Computed band gap, electron affinity and ionisation energy of sheets that contain oxygen

This memo reports band gap, electron affinity and ionisation energy for 11 sheets that contain oxygen. All values come from r2SCAN calculations in GPAW 26.7.0.

```
crystal   band gap (eV)  electron affinity (eV)  ionisation energy (eV)
CdMoSO6            3.33                     5.8                     9.1
CuMoTeO6           0.62                     7.1                     7.7
SbAsO4             4.31                     2.7                     7.0
SbPO4              5.04                     1.9                     7.0
WO2                1.50                     5.0                     6.5
SnPHO3             4.60                     1.8                     6.4
HfGeO3             3.14                     3.0                     6.1
HfSnO3             3.83                     2.0                     5.8
CaH2O2             4.50                     0.8                     5.3
MgO                3.54                     1.6                     5.2
CdH2O2             2.90                     1.7                     4.6
```

The electron affinity and the ionisation energy mostly increase together across the table. One exception is HfGeO3 compared with SbPO4. Its electron affinity is larger (3.0 eV against 1.9 eV), while its ionisation energy is lower (6.1 eV against 7.0 eV). CdMoSO6 tops the table in ionisation energy with 9.1 eV. CdH2O2 sits at the bottom with 4.6 eV.